The table below lists the density, band gap and lattice parameter a of 14 crystals of space group Pa-3. All values were calculated with r2SCAN+rVV10 in VASP 6.6.1.

```
crystal  density (g/cm³)  band gap (eV)  a (Å)
SnO2                7.55          1.610   5.10
PdS2                5.51          0.000   5.90
RuSe2               8.13          0.458   5.96
PdSe2               7.33          0.000   6.21
HfS2                6.60          0.748   6.25
ReTe2              10.62          0.000   6.51
P                   1.48          1.704   6.52
PdTe2               8.21          0.000   6.64
VTe2                6.58          0.442   6.76
CS2                 1.63          3.378   6.77
Se2C                3.19          2.599   7.07
HfTe2               8.15          0.000   7.07
InAs                6.11          0.000   7.44
Te2C                4.17          1.392   7.52
```

The density and the band gap tend to move in opposite directions. The tendency does not hold for SnO2 and PdS2: SnO2 has the higher density, 7.55 g/cm³ against 5.51 g/cm³, but a larger band gap, 1.610 eV against 0.000 eV.

The tendency is broken once more by RuSe2 in comparison with InAs. Of the two, RuSe2 shows the higher density, 8.13 g/cm³ as opposed to 6.11 g/cm³. Its band gap of 0.458 eV is larger than that of InAs, which is 0.000 eV. Averaged over the 3 crystals that contain carbon, the density is 3.00 g/cm³. The remaining crystals average 6.93 g/cm³.